### Elemental crystals: calculated density of states near the Fermi level, density, product of resistivity and mean free path and volume per atom

For 12 elemental crystals, the density of states near the Fermi level, density, product of resistivity and mean free path and volume per atom were calculated with PW91 using SIESTA, and the results are collected in the table.

```
crystal  structure  DOS within 0.2 eV of the Fermi level (states/eV per atom)  density (g/cm³)  resistivity × mean free path (×10⁻¹⁶ Ω m²)  volume per atom (Å³)
Au             fcc                                                      0.285            17.94                                       8.638                18.232
Cd             hcp                                                      0.307             8.43                                      10.458                22.132
Na            C2/m                                                      0.456             1.04                                      14.036                36.574
Pt             fcc                                                      1.882            20.68                                       3.600                15.665
Al             fcc                                                      0.389             2.70                                       4.985                16.568
Na             bcc                                                      0.438             1.05                                      14.068                36.486
Ir             fcc                                                      0.966            21.92                                       3.712                14.562
Si        I4_1/amd                                                      0.361             2.98                                       6.396                15.673
Na             hcp                                                      0.445             1.04                                      13.982                36.576
Al        I4_1/amd                                                      0.503             2.29                                       4.893                19.538
Na             fcc                                                      0.443             1.04                                      14.033                36.618
Tc             hcp                                                      1.085            11.15                                       4.936                14.578
```

Na (bcc) gave the largest product of resistivity and mean free path of all the crystals listed (14.068 ×10⁻¹⁶ Ω m²), and Pt gave the smallest product of resistivity and mean free path (3.600 ×10⁻¹⁶ Ω m²). Across the table, the volume per atom was generally larger for crystals whose product of resistivity and mean free path was larger. Against this tendency, Si had a larger product of resistivity and mean free path than Al (I4_1/amd) (6.396 ×10⁻¹⁶ Ω m² against 4.893 ×10⁻¹⁶ Ω m²) but a volume per atom that was smaller (15.673 Å³ against 19.538 Å³). Splitting the table gave a mean product of resistivity and mean free path of 14.030 ×10⁻¹⁶ Ω m² for the 4 crystals that contain sodium and of 5.952 ×10⁻¹⁶ Ω m² for the rest. Volumes calculated with PW91 are usually slightly larger than measured, so the densities reported here were likely slightly low.